## A look at the lattice parameter c and minimum direct gap of crystals of space group I4_1/amd that contain oxygen

Using VASP and SCAN, I worked out the lattice parameter c and minimum direct gap of 9 crystals of space group I4_1/amd that contain oxygen. The results are gathered in the table.

| crystal | c (Å) | minimum direct gap (eV) |
|---|---|---|
| LiTlO2 | 9.0903 | 1.7 |
| SnO2 | 10.2162 | 2.7 |
| LiInO2 | 9.2639 | 3.2 |
| GeO2 | 9.0696 | 3.7 |
| LiGaO2 | 8.4923 | 4.5 |
| LiScO2 | 9.2026 | 4.5 |
| ZrO2 | 10.6996 | 4.7 |
| HfO2 | 10.4731 | 5.3 |
| SiO2 | 8.4332 | 7.9 |

Of all the crystals in the table, ZrO2 has the largest lattice parameter c, 10.6996 Å. The smallest lattice parameter c, 8.4332 Å, belongs to SiO2. The lattice parameter c tells me little about the minimum direct gap here. The two do not seem to be related in any clear way. With a lattice parameter c of 8.4923 Å for LiGaO2 and 8.4332 Å for SiO2, the two are nearly alike in that respect. Their minimum direct gaps, 4.5 eV and 7.9 eV, are not. Splitting the table in two, I get a mean lattice parameter c of 9.0123 Å for the 4 crystals that contain lithium and of 9.7783 Å for the rest. Consider SiO2 8.4332 Å, GeO2 9.0696 Å, SnO2 10.2162 Å. Each step swaps one element for the next one down its group, and each step brings a rise in lattice parameter c.